Calculated density of states near the Fermi level and Fermi velocity of crystals of the NiAs type

Below are 8 crystals of the NiAs type with their density of states near the Fermi level and Fermi velocity. The values come from WC calculations in FLEUR. Before these calculations, the structures were relaxed with PBEsol. The mean atomic mass is not a calculated result. It follows from the formula.

```json
[
  {"crystal": "PtPb", "DOS within 0.2 eV of the Fermi level (states/eV per atom)": 0.487, "mean atomic mass (u)": 201, "mean Fermi velocity (×10⁵ m/s)": 7.93},
  {"crystal": "PtGe", "DOS within 0.2 eV of the Fermi level (states/eV per atom)": 0.439, "mean atomic mass (u)": 134, "mean Fermi velocity (×10⁵ m/s)": 7.82},
  {"crystal": "CoAs", "DOS within 0.2 eV of the Fermi level (states/eV per atom)": 0.629, "mean atomic mass (u)": 67, "mean Fermi velocity (×10⁵ m/s)": 4.85},
  {"crystal": "FeAs", "DOS within 0.2 eV of the Fermi level (states/eV per atom)": 0.867, "mean atomic mass (u)": 65, "mean Fermi velocity (×10⁵ m/s)": 3.37},
  {"crystal": "SnC", "DOS within 0.2 eV of the Fermi level (states/eV per atom)": 0.307, "mean atomic mass (u)": 65, "mean Fermi velocity (×10⁵ m/s)": 6.43},
  {"crystal": "ScAs", "DOS within 0.2 eV of the Fermi level (states/eV per atom)": 0.187, "mean atomic mass (u)": 60, "mean Fermi velocity (×10⁵ m/s)": 4.93},
  {"crystal": "FeP", "DOS within 0.2 eV of the Fermi level (states/eV per atom)": 0.861, "mean atomic mass (u)": 43, "mean Fermi velocity (×10⁵ m/s)": 3.17},
  {"crystal": "FeSi", "DOS within 0.2 eV of the Fermi level (states/eV per atom)": 0.894, "mean atomic mass (u)": 42, "mean Fermi velocity (×10⁵ m/s)": 3.21}
]
```

The highest density of states near the Fermi level belongs to FeSi (0.894 states/eV per atom) and the lowest to ScAs (0.187 states/eV per atom). There is a general tendency for the density of states near the Fermi level to decrease as the Fermi velocity increases.

The tendency does not hold for PtPb and ScAs. Although PtPb has the higher Fermi velocity of the two (7.93 ×10⁵ m/s, 4.93 ×10⁵ m/s), its density of states near the Fermi level of 0.487 states/eV per atom is higher than the 0.187 states/eV per atom of ScAs. The 3 crystals that contain iron have a mean density of states near the Fermi level of 0.874 states/eV per atom. The others average 0.410 states/eV per atom. Compare CoAs and ScAs: the Fermi velocity is 4.85 ×10⁵ m/s and 4.93 ×10⁵ m/s, practically the same, but the density of states near the Fermi level is 0.629 states/eV per atom and 0.187 states/eV per atom.